The table below lists the defect formation energy, outward shift of the neighbours and maximum shift of a host atom of 9 silicon vacancies, all calculated at the PBE level with GPAW.

```
crystal   crystal structure                                       defect  defect formation energy (eV)  mean outward shift of neighbours (Å)  max. shift of a host atom (Å)
Si3Ge3N8                 Pm   Si vacancy (site 1 of 3), cell of 27 atoms                         11.06                                   0.1                           0.24
Si9Sn                    Cm   Si vacancy (site 3 of 9), cell of 29 atoms                          2.04                                  -0.6                           2.16
SiPbC2                P-4m2                 Si vacancy, cell of 31 atoms                          7.00                                   0.4                           0.43
Si3GeC2                Pmm2   Si vacancy (site 3 of 4), cell of 23 atoms                          0.25                                   0.3                           0.41
SiC                    P3m1   Si vacancy (site 1 of 5), cell of 39 atoms                          6.80                                   0.3                           0.31
Si5Ge2C3                 Cm   Si vacancy (site 5 of 5), cell of 29 atoms                         -0.10                                   0.0                           1.83
Si11Sn                   Cm  Si vacancy (site 9 of 11), cell of 35 atoms                          3.38                                  -0.1                           0.58
Si3Ge7                  R3m   Si vacancy (site 3 of 3), cell of 29 atoms                          2.53                                  -0.3                           0.51
Si3Ge5                   Cm   Si vacancy (site 1 of 6), cell of 31 atoms                          2.01                                  -0.1                           0.49
```

The outward shift of the neighbours ranges from -0.6 Å for the Si vacancy in Si9Sn to 0.4 Å for the Si vacancy in SiPbC2. On the whole, crystals with a larger outward shift of the neighbours have a smaller maximum shift of a host atom, though the tendency is not without exceptions.

Compare the Si vacancy in SiPbC2 with the Si vacancy in Si3Ge3N8. With 0.4 Å against 0.1 Å, the Si vacancy in SiPbC2 has a larger outward shift of the neighbours, yet its maximum shift of a host atom of 0.43 Å is larger than the 0.24 Å of the Si vacancy in Si3Ge3N8. Another case of this kind concerns the Si vacancy in Si5Ge2C3 and the Si vacancy in Si3Ge7. Although the outward shift of the neighbours of the Si vacancy in Si5Ge2C3 is larger (0.0 Å, as opposed to -0.3 Å for the Si vacancy in Si3Ge7), its maximum shift of a host atom is larger, namely 1.83 Å against 0.51 Å. The 4 crystals that contain carbon have a mean outward shift of the neighbours of 0.2 Å, the remainder one of -0.2 Å.